## Mean nearest-neighbour distance and surface energy of films that contain oxygen

The table lists the mean nearest-neighbour distance and surface energy of 17 films that contain oxygen, calculated with SevenNet-0 in SevenNet.

\begin{tabular}{lrrrr}
\hline
crystal & crystal structure & film & mean nearest-neighbour distance (Å) & surface energy (J/m²) \\
\hline
SnO2(001) & Pa-3 & 10.3 Å & 2.0611 & 1.300 \\
AlInO3(11-20) & R3c & 7.7 Å & 1.9121 & 1.041 \\
MgTi2O5(001) & Cmcm & 15.0 Å & 1.8689 & 1.027 \\
Ba2LaTaO6(010) & C2/m & 6.0 Å & 2.1575 & 0.814 \\
MgSiO3(11-20) & R-3 & 9.4 Å & 1.7935 & 1.270 \\
CuO(101) & P4\_2/mmc & 5.1 Å & 1.8554 & 0.520 \\
ZnCd2HgO4(11-20) & P3m1 & 6.9 Å & 2.0621 & 0.432 \\
GaCuO2(10-10) & R-3m & 5.1 Å & 1.8311 & 0.996 \\
MgZnO2(010) & C2/m & 4.6 Å & 2.0436 & 1.915 \\
Al2O3(001) & C2/m & 5.5 Å & 1.7593 & 0.880 \\
ZrTiO4(100) & I-4m2 & 5.8 Å & 1.9120 & 0.600 \\
MgScGaO4(11-20) & R3m & 4.9 Å & 1.9470 & 1.263 \\
LaAuO2(11-20) & R-3m & 3.9 Å & 2.0593 & 0.511 \\
HfTiO4(100) & Pmn2\_1 & 5.8 Å & 1.8491 & 0.358 \\
TiO2(100) & C2/m & 5.9 Å & 1.8669 & 0.405 \\
Li2ScInO4(100) & I-4m2 & 10.6 Å & 2.1244 & 0.715 \\
TaRuO4(100) & Cmmm & 6.4 Å & 1.8886 & 1.175 \\
\hline
\end{tabular}

The mean nearest-neighbour distance ranges from 1.7593 Å for Al2O3(001) to 2.1575 Å for Ba2LaTaO6(010). No clear relation between surface energy and mean nearest-neighbour distance is apparent in this table.